### Point defects in crystals that contain nickel and their computed maximum atomic spin moment, change in volume per atom and distance to the site's neighbours

For 10 point defects in crystals that contain nickel, the following table gives the maximum atomic spin moment, change in volume per atom and distance to the site's neighbours. These values come from calculations with PBEsol, carried out in VASP 6.6.1.

\begin{tabular}{lrrrrr}
\hline
crystal & crystal structure & defect & max. spin moment of an atom (μB) & change in volume (\%) & mean distance to neighbours (Å) \\
\hline
FeNi & P4/mmm & 6.25\% Cu & 2.5 & 0.39 & 2.4941 \\
Ni20Sn3B6 & Fm-3m & Fe-doped, cell of 29 atoms & 0.0 & 0.00 & 2.0391 \\
NiPt3 & Cu3Au type & 16.7\% Zn & 0.6 & -1.90 & 2.6870 \\
Li2CoNiO4 & Imma & Si-doped, cell of 32 atoms & 1.0 & 0.03 & 1.8103 \\
CeZrNi4 & F-43m & V-doped, cell of 24 atoms & 2.2 & -0.97 & 2.8881 \\
MnAl4Ni3 & P4/mmm & 12.5\% Ge & 2.1 & 0.31 & 2.4683 \\
Ni2Pt & P-3m1 & 25\% Al & 0.7 & 3.62 & 2.5979 \\
MnCo4Ni3 & P-4m2 & 6.25\% Fe & 3.0 & 0.16 & 2.4526 \\
GaNi6Si & P4/mmm & Cu-doped, cell of 32 atoms & 0.1 & 0.29 & 2.5122 \\
NiIrGe & P4/nmm & 25\% Co & 1.0 & 0.06 & 2.5551 \\
\hline
\end{tabular}

Knowing the change in volume per atom of a crystal in this table tells us little about its maximum atomic spin moment, since the two are not related in any evident way. Of all the crystals in the table, MnCo4Ni3 with 6.25% Fe has the largest maximum atomic spin moment, at 3.0 μB, whereas Fe-doped Ni20Sn3B6 has the smallest maximum atomic spin moment, at 0.0 μB.